## Volume per atom and formation energy of crystals of space group Pnnm: calculated values

Using GPAW at the PBEsol level, the volume per atom and formation energy were worked out for 9 crystals of space group Pnnm, as the table shows. No calculation was needed for the mean atomic mass, which followed from each formula.

```json
[
  {"crystal": "RuTe2", "volume per atom (Å³)": 22.36, "formation energy (eV/atom)": -0.37, "mean atomic mass (u)": 118.76},
  {"crystal": "Cs2O", "volume per atom (Å³)": 31.69, "formation energy (eV/atom)": -1.00, "mean atomic mass (u)": 93.94},
  {"crystal": "CuSe2", "volume per atom (Å³)": 18.93, "formation energy (eV/atom)": -0.11, "mean atomic mass (u)": 73.83},
  {"crystal": "NiAs2", "volume per atom (Å³)": 16.01, "formation energy (eV/atom)": -0.30, "mean atomic mass (u)": 69.51},
  {"crystal": "CoCuGe2", "volume per atom (Å³)": 14.02, "formation energy (eV/atom)": -0.10, "mean atomic mass (u)": 66.93},
  {"crystal": "SnC", "volume per atom (Å³)": 16.13, "formation energy (eV/atom)": 0.80, "mean atomic mass (u)": 65.36},
  {"crystal": "Zn2C", "volume per atom (Å³)": 12.20, "formation energy (eV/atom)": 0.63, "mean atomic mass (u)": 47.59},
  {"crystal": "Co2C", "volume per atom (Å³)": 8.87, "formation energy (eV/atom)": 0.05, "mean atomic mass (u)": 43.29},
  {"crystal": "CrB4", "volume per atom (Å³)": 7.22, "formation energy (eV/atom)": -0.35, "mean atomic mass (u)": 19.05}
]
```

Broadly, the crystals with the higher mean atomic masses were also those with the larger volumes per atom. Not every pair followed this tendency. RuTe2 had the higher mean atomic mass (118.76 u against 93.94 u for Cs2O), yet its volume per atom was smaller: 22.36 Å³ against 31.69 Å³. The largest volume per atom belonged to Cs2O (31.69 Å³), the smallest to CrB4 (7.22 Å³).